This table covers 12 crystals of three elements. For each, the mean nearest-neighbour distance, shear modulus, bulk modulus and density were computed with GFN1-xTB. Tblite 0.8.0 was used.

| crystal | structure | mean nearest-neighbour distance (Å) | shear modulus (GPa) | bulk modulus (GPa) | density (g/cm³) |
|---|---|---|---|---|---|
| AlGa5As6 | C222 | 2.468 | 28 | 51.6 | 4.83 |
| In2AsP | Ama2 | 2.590 | 19 | 60.1 | 5.11 |
| Al8As3P5 | Pm | 2.386 | 34 | 69.0 | 2.89 |
| Si5Sn2Pb | Cmm2 | 2.498 | 21 | 69.2 | 4.74 |
| Ge9Sn2C | Cm | 2.339 | 32 | 71.1 | 5.56 |
| Ga2In3P5 | I-4m2 | 2.486 | 31 | 71.8 | 4.33 |
| LiW3S6 | P-3m1 | 2.442 | 42 | 73.1 | 8.00 |
| MgGa2O4 | Imma | 1.923 | 57 | 119.6 | 5.09 |
| Co3PdSi4 | Pm | 2.358 | 65 | 161.9 | 6.22 |
| ZrTi5N6 | C2/m | 2.044 | 112 | 231.2 | 6.19 |
| Ti3CN2 | C2/c | 2.095 | 118 | 246.4 | 5.39 |
| SiSnC8 | Cm | 1.634 | 193 | 323.8 | 5.12 |

Crystals with a higher shear modulus mostly have a higher bulk modulus as well. This is a tendency, not a strict rule. One exception is Al8As3P5 compared with Ga2In3P5: Al8As3P5 has the higher shear modulus of the two (34 GPa against 31 GPa), yet its bulk modulus is lower (69.0 GPa against 71.8 GPa).

A mean bulk modulus of 213.8 GPa is obtained for the 3 crystals that contain carbon. The remaining crystals give 100.8 GPa. The bulk modulus ranges from 51.6 GPa for AlGa5As6 to 323.8 GPa for SiSnC8.